This table holds calculated values for 18 crystals that contain magnesium. It gives their band gaps. PBEsol in VASP was used. The crystal structures were relaxed beforehand with a different method, PBE. The calculations do not give the mean atomic mass. The formula does. Measured band gaps are usually larger than those from PBEsol.

```
crystal       structure  mean atomic mass (u)  band gap (eV)
Mg2SiGeN4            Pc                  25.7           3.18
SrMgVO4            I4mm                  32.4           0.00
Mg2Zn5CdO8          R3m                  38.5           0.29
Mg2ZnCdTe4           Cm                  92.1           1.24
CaMgF4             Cmmm                  23.4           6.51
Mg4Sb2O9          P-3c1                  32.3           2.59
MgAl2Cu            Cmcm                  35.5           0.00
MgZnCd4PdPt        Fmm2                 105.1           0.00
Mg4SiSn3N8         P3m1                  37.1           0.00
MgZnSe2            P3m1                  61.9           1.44
MgTi2GeO6            R3                  28.9           1.69
Sr2MgReO6         Fm-3m                  48.2           0.00
MgZn5Hg2Te8        P3m1                 110.8           0.23
MgPtO2             R-3m                  62.8           0.00
Mg2SiO4          spinel                  20.1           4.66
Mg2SnO4          spinel                  33.0           1.83
MgZn2Cd2CoO6         Cm                  44.6           0.00
LaMgBiSb         P4/nmm                 123.5           0.00
```

The mean atomic mass and the band gap tend to move in opposite directions. A higher mean atomic mass mostly goes with a smaller band gap. Compare MgZnSe2 and SrMgVO4. MgZnSe2 has a higher mean atomic mass, 61.9 u against 32.4 u. Yet its band gap is larger, 1.44 eV against 0.00 eV. Compare also Mg2ZnCdTe4 with MgAl2Cu. Mg2ZnCdTe4 has the higher mean atomic mass of the two (92.1 u and 35.5 u). Even so, the band gap of Mg2ZnCdTe4 is larger: 1.24 eV, against 0.00 eV for MgAl2Cu.